### Calculated density and degree of spin polarisation near the Fermi level for crystals that contain cobalt

For 13 crystals that contain cobalt I computed the density and degree of spin polarisation near the Fermi level with PBE in GPAW, and the results are collected in the table below.

```
crystal               density (g/cm³)  degree of spin polarisation (%)
MnCoS (half-Heusler)            6.000                            97.76
Co7Cu (P4/mmm)                  8.901                            72.70
FeCo3Ni3Pd (P4mm)               9.177                            70.94
FeCo3 (P4/mmm)                  8.600                            66.91
Co2NiAg (P4mm)                  9.322                            65.68
Cd3CoNi3Ag (P4mm)               9.183                            59.33
Ga2FeCo (Pmc2_1)                8.115                            50.06
AlCoCuRu (F-43m)                8.233                            48.85
MnCoNiGe (F-43m)                8.404                            46.10
Co2Cu3AgSn2 (Amm2)              9.238                            33.54
TiAlCoAg (P4mm)                 6.835                            27.96
Al3CoNiIr (P4mm)                8.593                            24.62
CoMo2 (fluorite)                8.830                             5.05
```

Comparing the degree of spin polarisation near the Fermi level with the density row by row, no consistent pattern shows up. Co2NiAg has the highest density in the table at 9.322 g/cm³, while MnCoS has the lowest at 6.000 g/cm³.